## Table of maximum zone-centre phonon frequency without LO shift and density for crystals of two elements

The table lists the maximum zone-centre phonon frequency without LO shift and density of 15 crystals of two elements, calculated with MACE-MPA-0 in MACE.

```
crystal               max. phonon at Γ, no LO shift (cm⁻¹)  density (g/cm³)
KI (NiAs type)                                       129.1              2.9
Hf2Au (I4/mmm)                                       157.3             15.1
Ag3Pd (I4/mmm)                                       162.5             10.4
In3Ir2 (P-3m1)                                       168.2             12.1
Na3Bi (P6_3/mmc)                                     175.6              3.7
CaIr2 (cubic Laves)                                  206.1             12.9
Re3Ge (Pm-3n)                                        209.6             17.8
Co4Ir (I4/mmm)                                       218.8             12.1
CuPt (R-3m)                                          220.3             15.3
MgSb2 (I4/mcm)                                       231.0              5.9
Ni2Au (C2/m)                                         234.4             12.9
V7Co (I4/mmm)                                        257.6              6.7
TaP (I4_1md)                                         335.2             11.4
Be2Sn (antifluorite)                                 354.5              4.8
Li9Si4 (P6_3/mmc)                                    477.4              1.5
```

Across the table, the density and the maximum zone-centre phonon frequency without LO shift vary without a clear connection. Li9Si4 tops the table in maximum zone-centre phonon frequency without LO shift with 477.4 cm⁻¹. KI sits at the bottom with 129.1 cm⁻¹.